The following table holds results for 7 crystals of space group P2_1/c, namely their band gaps. These were computed with LDA in SIESTA 5.4.2. The crystal structures used here were relaxed beforehand with PBEsol. The mean atomic mass in the table is not a result of the calculations. It follows directly from the chemical formula.

| crystal | band gap (eV) | mean atomic mass (u) |
|---|---|---|
| PdPtTe4 | 0.0 | 135.3 |
| AgIrTe4 | 0.0 | 135.1 |
| WMoC | 0.0 | 97.3 |
| ZrSe2 | 0.2 | 83.1 |
| ZrHfO4 | 3.5 | 55.6 |
| FeAsS | 0.8 | 54.3 |
| Zn3P2O8 | 3.9 | 29.7 |

As a general tendency, the band gap and the mean atomic mass move in opposite directions: crystals whose band gap is larger usually have a lower mean atomic mass. This does not hold for ZrHfO4 and FeAsS. Although ZrHfO4 has the larger band gap of the two (3.5 eV against 0.8 eV), its mean atomic mass is higher, at 55.6 u against 54.3 u.